**Crystals that contain silicon compared by maximum atomic spin moment and density of states near the Fermi level**

We calculated the maximum atomic spin moment and density of states near the Fermi level for 8 crystals that contain silicon, using LDA in SIESTA 5.4.2, and collected the results in the table that follows. The crystal structures were relaxed beforehand with PBE, and these calculations start from those structures. Unlike the other columns, the mean atomic mass follows from the formula alone.

| crystal | structure | max. spin moment of an atom (μB) | DOS within 0.2 eV of the Fermi level (states/eV per atom) | mean atomic mass (u) |
|---|---|---|---|---|
| MnCo2RuSi2 | P-3m1 | 2.9 | 0.566 | 55.0 |
| Fe2Si | P-3m1 | 2.6 | 0.697 | 46.6 |
| Fe3Ni3Si2 | Pmmm | 2.1 | 0.701 | 50.0 |
| HfCoNiSi2 | I-4m2 | 0.0 | 0.789 | 70.5 |
| Ti3Co3SiGe2 | P-6 | 0.0 | 0.817 | 54.9 |
| CoRuSi2 | P2_1 | 0.0 | 0.831 | 54.0 |
| VWSi2 | Pmc2_1 | 0.0 | 0.899 | 72.7 |
| HfCoSi | half-Heusler | 0.3 | 1.686 | 88.5 |

If you sort by density of states near the Fermi level, the maximum atomic spin moments tend to drop as you go, so a higher density of states near the Fermi level mostly goes with a smaller maximum atomic spin moment. Compare HfCoSi with HfCoNiSi2. The density of states near the Fermi level is higher for HfCoSi (1.686 states/eV per atom against 0.789 states/eV per atom), but the maximum atomic spin moment of HfCoSi is larger (0.3 μB against 0.0 μB).